**Calculated layer spacing and energy above the bulk for sheets that contain oxygen**

The table below lists the layer spacing and energy above the bulk of 8 sheets that contain oxygen, all calculated with LDA in CP2K 2026.2.

| crystal | form | layer spacing (Å) | energy above the bulk (J/m²) |
|---|---|---|---|
| MgH2O2 | 3 layers | 4.4483 | 0.70 |
| SnO | 4 layers | 4.6794 | 0.50 |
| ZnSn3O4 | 2 layers | 4.6794 | 0.36 |
| PbO | 2 layers | 5.7919 | 0.27 |
| Si2CO2 | 3 layers | 6.0572 | 0.24 |
| Tl2O | 4 layers | 6.1994 | 0.31 |
| LaIO | 2 layers | 8.9556 | 0.16 |
| ZnPbO2 | 2 layers | 12.9931 | 0.23 |

The largest layer spacing belongs to ZnPbO2 (12.9931 Å), while MgH2O2 has the smallest (4.4483 Å). Crystals with a higher energy above the bulk tend to have a smaller layer spacing. Compare Tl2O and PbO: the energy above the bulk is higher for Tl2O (0.31 J/m², against 0.27 J/m²), while the layer spacing is larger (6.1994 Å, against 5.7919 Å).